This file covers 16 crystals that contain tin. Their minimum direct gaps are results of calculations with MGGAC in VASP, not measured values. Structural relaxation was carried out separately, with r2SCAN, before the properties were computed. The column of mean atomic mass is computed from composition, not from the calculations.

| crystal | structure | mean atomic mass (u) | minimum direct gap (eV) |
|---|---|---|---|
| PtSnS4 | P2/m | 73.7 | 0.5 |
| Ba2TiSnS6 | P4mm | 63.4 | 0.6 |
| ZnSnSb2 | P-4m2 | 106.9 | 0.7 |
| PtSnO4 | P2/m | 63.0 | 0.9 |
| ZnSnAs2 | P-4m2 | 83.5 | 0.9 |
| Si7Sn | P-4m2 | 39.4 | 1.0 |
| Mg2GeSnSe6 | R3 | 71.4 | 1.2 |
| Cd2SnO4 | Pbam | 58.2 | 1.4 |
| Sn3P4 | P-43m | 68.6 | 1.6 |
| ZnSnP2 | P-4m2 | 61.5 | 1.6 |
| SnO2 | rutile | 50.2 | 2.2 |
| HfSnPb2O6 | P4/mmm | 80.8 | 3.0 |
| Zn2SiSnO6 | R3 | 37.4 | 3.2 |
| Ca2SnO4 | Pbam | 37.6 | 3.9 |
| Mg2SnO4 | Pbam | 33.0 | 4.2 |
| Mg2GeSnO6 | R3 | 33.6 | 4.6 |

- Mg2GeSnO6 shows the largest minimum direct gap in the set, 4.6 eV, while PtSnS4 shows the smallest, 0.5 eV.
- Crystals with a larger minimum direct gap tend to have a lower mean atomic mass, although the relation is not strict.
- One case that departs from this is HfSnPb2O6, whose minimum direct gap of 3.0 eV exceeds the 1.0 eV of Si7Sn, while its mean atomic mass of 80.8 u is higher than the 39.4 u of Si7Sn.
- The mean minimum direct gap is 2.9 eV for the 8 crystals that contain oxygen and 1.0 eV for the rest of the table.
- The series ZnSnP2 1.6 eV, ZnSnAs2 0.9 eV, ZnSnSb2 0.7 eV shows the minimum direct gap decreasing with each substitution further down the group.

These calculations do not indicate which of the crystals can actually be made. Some of the entries exist only on paper.